The table below lists the density of states near the Fermi level, maximum atomic spin moment and change in volume per atom of 10 point defects in crystals that contain vanadium, all calculated with PBEsol in the unnamed code.

\begin{tabular}{lrrrrr}
\hline
crystal & crystal structure & defect & DOS within 0.4 eV of the Fermi level (states/eV per atom) & max. spin moment of an atom (μB) & change in volume (\%) \\
\hline
NbVO4 & Imm2 & 6.25\% N & 0.3 & 1.10 & -0.433 \\
VTl2CS & P-6m2 & N-doped, cell of 35 atoms & 0.5 & 0.86 & -0.225 \\
NbV3O8 & C2/m & Ta-doped, cell of 48 atoms & 0.5 & 1.05 & 0.075 \\
Hf3VN4 & Cmmm & C-doped, cell of 32 atoms & 0.4 & 1.07 & 0.554 \\
VMnO4 & Cmmm & 12.5\% Ti & 0.4 & 2.29 & 0.564 \\
Ti2VPt & Heusler & Ag-doped, cell of 32 atoms & 1.0 & 0.79 & 0.665 \\
V2O3 & R-3c & Ti-doped, cell of 40 atoms & 0.5 & 0.99 & 0.676 \\
VO2 & Pnma & 12.5\% Ru & 0.5 & 0.84 & 0.680 \\
Sr2VO4 & I4/mmm & Bi-doped, cell of 35 atoms & 0.3 & 0.51 & 6.983 \\
HfTi2VO8 & Cmm2 & Bi-doped, cell of 24 atoms & 0.2 & 0.42 & 10.352 \\
\hline
\end{tabular}

The maximum atomic spin moment ranges from 0.42 μB for Bi-doped HfTi2VO8 to 2.29 μB for VMnO4 with 12.5% Ti. As a rule, though not without exceptions, the crystals whose maximum atomic spin moment is larger are those whose change in volume per atom is smaller. A case that does not fit is that of VMnO4 with 12.5% Ti and N-doped VTl2CS. The maximum atomic spin moment is 2.29 μB for VMnO4 with 12.5% Ti and 0.86 μB for N-doped VTl2CS, and the change in volume per atom is 0.564 % and -0.225 %, so the crystal with the larger maximum atomic spin moment here has the larger change in volume per atom.